# Calculated longitudinal speed of sound and elastic constant C11 for crystals of space group Pm-3m

Below are the longitudinal speed of sound and elastic constant C11 for 10 crystals of space group Pm-3m. All values were calculated with MACE-MPA-0 using MACE.

| crystal | longitudinal speed of sound (km/s) | C11 (GPa) |
|---|---|---|
| TaNb3C4 | 8.046 | 690.02 |
| GaFe3C | 6.881 | 402.49 |
| HfTi3N4 | 7.723 | 531.43 |
| Pb4Se3S | 3.118 | 100.27 |
| As | 4.806 | 217.21 |
| Ba4Se3S | 3.982 | 87.34 |
| Hf3MoC4 | 7.072 | 639.04 |
| Zn4Se3S | 4.532 | 115.71 |
| YB6 | 8.008 | 369.29 |
| ZnFe3N | 5.958 | 273.10 |

- A higher elastic constant C11 mostly goes with a higher longitudinal speed of sound in this table.
- The tendency does not hold for Hf3MoC4 and YB6: Hf3MoC4 has the higher elastic constant C11, 639.04 GPa against 369.29 GPa, but a lower longitudinal speed of sound, 7.072 km/s against 8.008 km/s.
- The 3 crystals that contain sulfur have a mean elastic constant C11 of 101.11 GPa. For the others, the mean is 446.08 GPa.
- TaNb3C4 has the highest elastic constant C11 in the table, 690.02 GPa, and Ba4Se3S the lowest, 87.34 GPa.